The lattice parameter a, formation energy, band gap and density of crystals with the fluorite structure

This table contains the lattice parameter a, formation energy, band gap and density of 6 crystals with the fluorite structure. All values were obtained from calculations with revTPSS in VASP.

| crystal | a (Å) | formation energy (eV/atom) | band gap (eV) | density (g/cm³) |
|---|---|---|---|---|
| CaF2 | 5.47 | -3.9280 | 7.5 | 3.2 |
| MgF2 | 4.94 | -3.3914 | 6.5 | 3.4 |
| CaCl2 | 6.73 | -2.4365 | 5.2 | 2.4 |
| CaBr2 | 7.15 | -2.1298 | 4.1 | 3.6 |
| CdF2 | 5.42 | -2.1498 | 3.2 | 6.3 |
| CaH2 | 5.42 | -0.6532 | 0.6 | 1.8 |

The formation energy and the band gap tend to move in opposite directions: crystals with a higher formation energy mostly show a smaller band gap. Compared with CdF2, CaBr2 has the higher formation energy (-2.1298 eV/atom against -2.1498 eV/atom) and nevertheless the larger band gap (4.1 eV against 3.2 eV), contrary to the tendency.

Separating the 3 crystals that contain fluorine from the remainder gives mean values of the band gap of 5.7 eV and 3.3 eV, respectively. Among these crystals, the band gap is largest for CaF2 (7.5 eV) and smallest for CaH2 (0.6 eV).